Crystals with the cubic Laves structure: longitudinal speed of sound and formation energy

The table below lists the longitudinal speed of sound and formation energy of 10 crystals with the cubic Laves structure, all calculated with PBEsol in VASP.

```
crystal  longitudinal speed of sound (km/s)  formation energy (eV/atom)
TiNi2                                 6.617                       -0.38
MgCu2                                 5.326                       -0.14
LuAl2                                 5.155                       -0.50
HfNi2                                 5.069                       -0.51
ZrW2                                  4.992                       -0.14
LuNi2                                 4.430                       -0.50
LaIr2                                 4.340                       -0.70
SrPd2                                 4.173                       -0.62
ThCo2                                 4.111                       -0.24
NaAu2                                 3.347                       -0.32
```

The formation energy and the longitudinal speed of sound show no clear relation in this table.